# Mean nearest-neighbour distance, elastic constant C44 and elastic constant C33 of crystals that contain aluminium

Listed below are 11 crystals that contain aluminium together with their mean nearest-neighbour distance, elastic constant C44 and elastic constant C33, each obtained from a MACE-MPA-0+D3(BJ) calculation in MACE.

| crystal | mean nearest-neighbour distance (Å) | C44 (GPa) | C33 (GPa) |
|---|---|---|---|
| AlTlSb2 (P-4m2) | 2.7266 | 23 | 63.70 |
| Al4In4Te2Se3S3 (P3m1) | 2.5581 | 12 | 46.64 |
| ScAlSe3 (P3m1) | 2.4682 | 15 | 61.27 |
| YSc2Al2N5 (R3m) | 2.1723 | 136 | 422.56 |
| YAlN2 (P-4m2) | 2.0247 | 22 | 123.46 |
| HfAl2SnO6 (P4/mmm) | 1.9839 | 133 | 345.81 |
| Sc3Al2Ga2InO12 (R3) | 1.9464 | 85 | 227.67 |
| Zn2Al3GaO8 (R-3m) | 1.9359 | 78 | 370.05 |
| Al2CdSnO6 (P-3m1) | 1.9272 | 66 | 99.10 |
| Mg4NbAlO8 (I-4) | 1.8640 | 47 | 113.48 |
| Al2AsPO8 (I-4) | 1.6429 | 17 | 52.49 |

In terms of mean nearest-neighbour distance, AlTlSb2 (2.7266 Å) and Al2AsPO8 (1.6429 Å) mark the two ends of the range. The mean nearest-neighbour distance and the elastic constant C44 do not appear to be related in any consistent way here.